Calculated maximum gap near the Fermi level and maximum atomic spin moment of tin vacancies

The table lists the maximum gap near the Fermi level and maximum atomic spin moment of 19 tin vacancies, calculated with PBEsol in the unnamed plane-wave code.

```
crystal	crystal structure	defect	max. gap near the Fermi level (eV)	max. spin moment of an atom (μB)
GeSn3O8	Cmmm	Sn vacancy (site 1 of 2), cell of 47 atoms	0.994	0.450
Sn3PbO4	–	Sn vacancy (site 1 of 2), sheet, cell of 31 atoms	2.105	0.101
Si2SnO6	C2	Sn vacancy, cell of 35 atoms	2.347	0.612
SiGe3Sn2N8	R3m	Sn vacancy (6-fold site), cell of 27 atoms	0.626	0.484
Ba2TiSnO6	Amm2	Sn vacancy, cell of 39 atoms	2.549	0.295
Na4SnO4	P-1	Sn vacancy, cell of 35 atoms	1.252	0.892
SnO2	Pbca	Sn vacancy, cell of 47 atoms	0.962	0.559
BaSnO3	cubic perovskite	Sn vacancy, cell of 34 atoms	2.079	0.373
GeSnO4	P2/c	Sn vacancy, cell of 23 atoms	1.326	0.528
Li2SnN2	P-3m1	Sn vacancy, cell of 44 atoms	1.564	0.375
ZrHf2Sn3N8	P1	Sn vacancy (site 3 of 3), cell of 27 atoms	0.771	0.582
CdSnO3	R32	Sn vacancy, cell of 29 atoms	0.522	0.477
Hf2SiSnO8	I-4m2	Sn vacancy, cell of 47 atoms	2.508	0.662
HfSn3O8	C222	Sn vacancy (site 1 of 2), cell of 35 atoms	2.145	0.546
MgZnSn2O6	R3	Sn vacancy (site 1 of 2), cell of 39 atoms	1.745	0.471
Cd2SnO4	Pbam	Sn vacancy, cell of 27 atoms	0.491	0.573
Mg2GeSnO6	R3	Sn vacancy, cell of 39 atoms	2.502	0.513
SiGeSn2O8	P2	Sn vacancy (site 1 of 2), cell of 47 atoms	1.897	0.403
SnSiO4	P2	Sn vacancy (site 1 of 2), cell of 35 atoms	2.112	0.260
```

Sorting by the maximum atomic spin moment did not bring the maximum gap near the Fermi level into any clear order here. The largest maximum atomic spin moment in the table belonged to the Sn vacancy in Na4SnO4 (0.892 μB), the smallest to the Sn vacancy in Sn3PbO4 (0.101 μB). For the Sn vacancy in CdSnO3 the maximum atomic spin moment was 0.477 μB and the maximum gap near the Fermi level 0.522 eV. For the Sn vacancy in MgZnSn2O6 the maximum atomic spin moment was close, at 0.471 μB, but the maximum gap near the Fermi level was 1.745 eV.